### Computed outward shift of the neighbours, defect formation energy and maximum shift of a host atom of selected point defects in crystals that contain gallium

We report calculated outward shift of the neighbours, defect formation energy and maximum shift of a host atom for 16 point defects in crystals that contain gallium. Calculations used PET-OMat-S+D3(BJ) in UPET.

```
crystal      crystal structure                                                                               defect  mean outward shift of neighbours (Å)  defect formation energy (eV)  max. shift of a host atom (Å)
AlGaIn2N4                 P3m1                                           In vacancy (site 1 of 2), cell of 31 atoms                                  0.10                          6.15                           0.16
Al2GaB3P3N3              P-62m                                                          P vacancy, cell of 35 atoms                                 -0.16                          5.76                           0.17
Sr3GaP3                   Cmce                                           Sr vacancy (8-fold site), cell of 27 atoms                                  0.00                          4.34                           0.26
Al2GaB3N6                   Cm                                   N vacancy (next to 2 Al and 2 B), cell of 35 atoms                                  0.05                          3.53                           0.31
Al4GaAs5                  Imm2                                 As vacancy (next to 2 Al and 2 Ga), cell of 29 atoms                                 -0.25                          3.43                           0.39
GaAlAs2                     Cm  As vacancy (site 1 of 4), −0.8% biaxial strain in the (100) plane, cell of 31 atoms                                 -0.22                          3.18                           0.55
Ga2In3As2P3                R3m                                 As vacancy (next to 3 Ga and 1 In), cell of 29 atoms                                 -0.19                          2.95                           0.61
AlGaPN                  Pmn2_1                                                   Ga-on-P antisite, cell of 32 atoms                                  0.10                          2.58                           0.31
GaIn2P3                   Imm2                           Ga-on-P antisite (next to 2 Ga and 2 In), cell of 30 atoms                                  0.07                          2.09                           0.14
Ga7InSe8                    Cm                                           Ga vacancy (site 2 of 7), cell of 31 atoms                                 -0.59                          1.76                           1.14
Ga8Te3Se3S2               P3m1                                           Ga vacancy (site 2 of 8), cell of 47 atoms                                 -0.52                          1.62                           0.96
GaS                       R-3m               Ga vacancy, +2.4% biaxial strain in the (0001) plane, cell of 51 atoms                                 -0.62                          0.77                           1.20
AgGaS2                   I-42d                                                         Ag vacancy, cell of 31 atoms                                 -0.17                          0.56                           0.19
Ga5SbAs4                    Cm                                    Sb-on-As antisite (site 2 of 4), cell of 30 atoms                                  0.13                          0.50                           0.15
Ga3InTe2Se2               P3m1                                                  Ga-on-In antisite, cell of 32 atoms                                 -0.13                         -0.25                           0.20
AlGaIn2O6                P-6m2                                                  Al-on-In antisite, cell of 40 atoms                                 -0.19                         -2.83                           0.19
```

The largest outward shift of the neighbours is found for the Sb-on-As antisite in Ga5SbAs4, the smallest outward shift of the neighbours for the Ga vacancy in GaS. A larger maximum shift of a host atom is mostly accompanied by a smaller outward shift of the neighbours. Compared with the P vacancy in Al2GaB3P3N3, the Ga-on-P antisite in AlGaPN has a larger maximum shift of a host atom (0.31 Å against 0.17 Å), while its outward shift of the neighbours is larger (0.10 Å against -0.16 Å). For the subset of 3 crystals that contain sulfur, the mean outward shift of the neighbours is -0.44 Å. For the remaining crystals it is -0.10 Å. Defect energies are computed for neutral defects, using the pure elements as the reference for exchanged atoms.